A table of computed degree of spin polarisation near the Fermi level, maximum atomic spin moment and formation energy for crystals that contain chromium

This table gives computed degree of spin polarisation near the Fermi level, maximum atomic spin moment and formation energy for 11 crystals that contain chromium. The calculations used PBEsol as implemented in GPAW. The mean atomic mass follows from the composition. It is not an output of the calculations.

| crystal | degree of spin polarisation (%) | mean atomic mass (u) | max. spin moment of an atom (μB) | formation energy (eV/atom) |
|---|---|---|---|---|
| CrPb2 (P6_422) | 3.55 | 155.47 | 3.5 | 0.574 |
| CrFeRh4Ge2 (R-3m) | 21.43 | 83.09 | 3.0 | -0.267 |
| CrPtTe2 (P-3m1) | 5.40 | 125.57 | 2.9 | -0.077 |
| Hf3CrN4 (Pm-3m) | 6.92 | 80.44 | 2.7 | -1.549 |
| CrPdSb2 (P-3m1) | 9.78 | 100.48 | 2.7 | -0.132 |
| K4CrCuS4 (I222) | 100.00 | 40.02 | 2.6 | -0.902 |
| ZnCrFeCo (F-43m) | 37.67 | 58.04 | 2.5 | 0.248 |
| TiCr3O6 (R3) | 99.73 | 29.98 | 2.5 | -2.230 |
| La2CrO4 (I4/mmm) | 63.59 | 56.26 | 2.1 | -2.838 |
| CrMoC2 (R-3m) | 30.54 | 42.99 | 1.6 | 0.077 |
| CrMoSi2S2 (P2/m) | 18.89 | 44.71 | 1.0 | -0.136 |

A larger maximum atomic spin moment usually goes with a higher mean atomic mass in this set. The trend does not hold for K4CrCuS4 and La2CrO4. K4CrCuS4 has a maximum atomic spin moment of 2.6 μB, which is larger than the 2.1 μB of La2CrO4. Its mean atomic mass of 40.02 u is still lower than the 56.26 u of La2CrO4. At 3.5 μB, CrPb2 shows the largest maximum atomic spin moment of the set. CrMoSi2S2 shows the smallest, with 1.0 μB.